We calculated the density of states near the Fermi level and outward shift of the neighbours of 6 point defects in crystals that contain niobium. The method was r2SCAN+D3(BJ), and the runs were done in VASP.

| crystal | crystal structure | defect | DOS within 0.4 eV of the Fermi level (states/eV per atom) | mean outward shift of neighbours (Å) |
|---|---|---|---|---|
| NbWSe3S | P3m1 | Nb vacancy, cell of 23 atoms | 0.3 | 0.055 |
| NbWS4 | P-6m2 | Nb vacancy, cell of 23 atoms | 0.3 | 0.043 |
| NbW3Se6S2 | P3m1 | W vacancy (site 1 of 3), cell of 35 atoms | 0.4 | 0.006 |
| NbMoSe2S2 | P3m1 | S vacancy (next to 3 Mo), cell of 23 atoms | 0.4 | -0.011 |
| Nb2ReMoS8 | Pmm2 | Nb vacancy (site 2 of 2), cell of 23 atoms | 0.5 | -0.029 |
| NbW2MoS8 | P-6m2 | S vacancy (site 3 of 4), cell of 35 atoms | 0.2 | -0.030 |

The density of states near the Fermi level and the outward shift of the neighbours do not track each other here. Knowing one tells you little about the other. In the table, the Nb vacancy in NbWSe3S has the largest outward shift of the neighbours. That value is 0.055 Å. At the other end sits the S vacancy in NbW2MoS8, with -0.030 Å. 3 of the crystals contain molybdenum. Their average outward shift of the neighbours comes to -0.023 Å. The other crystals average 0.035 Å.